For 14 crystals of space group Imm2, the density of states near the Fermi level and lattice parameter a were calculated with GFN1-xTB in tblite 0.8.0 and are given in the table.

```
crystal,DOS within 0.2 eV of the Fermi level (states/eV per atom),a (Å)
Ge9Pb,0.046,4.17
Ge9Sn,0.027,4.15
SiGe8C,0.057,3.95
Si4Ge4SnC,0.100,3.85
Si3Ge2C,0.053,3.74
TaSi4Ge4C,0.564,3.67
AlB3P4,0.141,3.39
Ti2SeS,2.708,3.36
Si4Ge2PbC3,0.177,3.19
Si4GeSnC4,0.184,3.15
TaSi4C5,0.413,3.12
B4AsN3,0.133,2.71
GeC,0.237,2.64
B3SbN4,0.314,2.61
```

Most crystals with a larger lattice parameter a show a lower density of states near the Fermi level. The tendency does not hold for TaSi4Ge4C and B4AsN3. Although TaSi4Ge4C has a larger lattice parameter a, 3.67 Å against 2.71 Å, its density of states near the Fermi level of 0.564 states/eV per atom is higher than the 0.133 states/eV per atom of B4AsN3.